**Crystals that contain aluminium: calculated effective electron mass and band gap**

The effective electron mass and band gap given here for 12 crystals that contain aluminium are results of LDA calculations run in GPAW 26.7.0. All crystal structures had previously been relaxed using PBE. Unlike the other columns, the mean atomic mass is not calculated but taken from the formula.

| crystal | structure | mean atomic mass (u) | electron mass (mₑ) | band gap (eV) |
|---|---|---|---|---|
| YScAl2O6 | P-3m1 | 28.38 | 0.417 | 3.7 |
| GaAlN2 | P3m1 | 31.18 | 0.230 | 2.8 |
| AlGaIn2O6 | Pm | 42.23 | 0.204 | 1.4 |
| Al2GaIn2P5 | Cm | 50.82 | 0.115 | 1.3 |
| ScAlGaN3 | P3m1 | 30.61 | 0.459 | 1.2 |
| Al2GaAs2P | I-4m2 | 50.75 | 0.103 | 1.2 |
| SrAl2SnO6 | P-3m1 | 35.63 | 0.362 | 1.1 |
| Al2InAs2P | Imm2 | 58.27 | 0.075 | 0.9 |
| Al6Sb2As3P | Cm | 55.10 | 0.348 | 0.8 |
| AlGaInN3 | P3m1 | 42.26 | 0.129 | 0.8 |
| AlGa2As2P | P3m1 | 57.87 | 0.055 | 0.6 |
| Al3SbAs2 | P3m1 | 58.76 | 0.081 | 0.4 |

As a tendency, the mean atomic mass and the effective electron mass move in opposite directions. Al6Sb2As3P has a higher mean atomic mass than AlGaInN3, 55.10 u against 42.26 u. Its effective electron mass is nevertheless larger, 0.348 mₑ against 0.129 mₑ.